The maximum atomic spin moments of the 12 crystals that contain iron in the following table are calculated values, obtained with LDA as implemented in GPAW. Each structure entered these calculations after a prior relaxation with rVV10. Unlike the other columns, the mean atomic mass is derived from the formula rather than calculated.

\begin{tabular}{lrrr}
\hline
crystal & structure & mean atomic mass (u) & max. spin moment of an atom (μB) \\
\hline
FeSe & Cmme & 67 & 1.613 \\
TaFeTe2Se2 & P-6m2 & 108 & 1.801 \\
VFeP2S6 & C2 & 36 & 2.857 \\
Fe2As2Br3N3 & P1 & 54 & 2.866 \\
Fe2P2Br3N3 & Cm & 46 & 3.014 \\
Fe2P2Se3S3 & Cm & 51 & 3.139 \\
FeBr2 & CdI2 type & 72 & 3.352 \\
CdFeBr4 & C2/m & 81 & 3.354 \\
Cd2FeBr5Cl & P3m1 & 80 & 3.354 \\
FeBrCl & P3m1 & 57 & 3.373 \\
FeCl2 & CdI2 type & 42 & 3.399 \\
FeCl3 & R-3 & 41 & 3.664 \\
\hline
\end{tabular}

No evident connection between the mean atomic mass and the maximum atomic spin moment emerges from these data. Taken separately, the 3 crystals that contain selenium average 2.184 μB in maximum atomic spin moment, and the rest average 3.248 μB. Of all the crystals in the table, FeCl3 shows the largest maximum atomic spin moment (3.664 μB) and FeSe the smallest (1.613 μB).